Effective electron mass, minimum direct gap and volume per atom across crystals that contain gallium

This table holds calculated values of the effective electron mass, minimum direct gap and volume per atom for 14 crystals that contain gallium. The calculations were done in VASP 6.6.1 at the r2SCAN level.

```
crystal            electron mass (mₑ)  minimum direct gap (eV)  volume per atom (Å³)
GaIn3O6 (R3)                    0.195                      2.1                11.961
ScGaCu2O4 (Imm2)                0.601                      1.8                11.917
Ga3SbAsP (Cm)                   0.063                      0.8                23.729
Al2GaB3As6 (P3m1)               0.211                      0.4                18.165
Ga4InN5 (R-3m)                  0.237                      1.5                10.065
GaInCdTe4 (P222)                0.139                      1.0                34.577
VGaC2 (P6_3mc)                  0.713                      0.9                12.076
Sr2GaSbO6 (Fm-3m)               0.223                      1.8                12.265
Ga2B3P2N3 (Cm)                  0.412                      2.3                10.327
GaB2As2P (P3m1)                 0.319                      1.6                15.805
Ga2BSbAs2 (P3m1)                0.198                      1.0                21.285
GaCuSeS (Pmm2)                  0.115                      0.5                20.130
Al4GaSb5 (Imm2)                 0.177                      1.5                29.424
GaInO3 (R-3c)                   0.202                      2.1                10.787
```

The volume per atom ranges from 10.065 Å³ for Ga4InN5 up to 34.577 Å³ for GaInCdTe4. Crystals with a larger effective electron mass mostly have a smaller volume per atom, although this is a tendency rather than a strict rule.

An exception appears with VGaC2 and Ga4InN5. The volume per atom of VGaC2 is larger (12.076 Å³, against 10.065 Å³ for Ga4InN5), even though VGaC2 has the larger effective electron mass (0.713 mₑ, against 0.237 mₑ). If we separate out the 4 crystals that contain oxygen, their volume per atom averages 11.732 Å³. For the rest, the average is 19.558 Å³.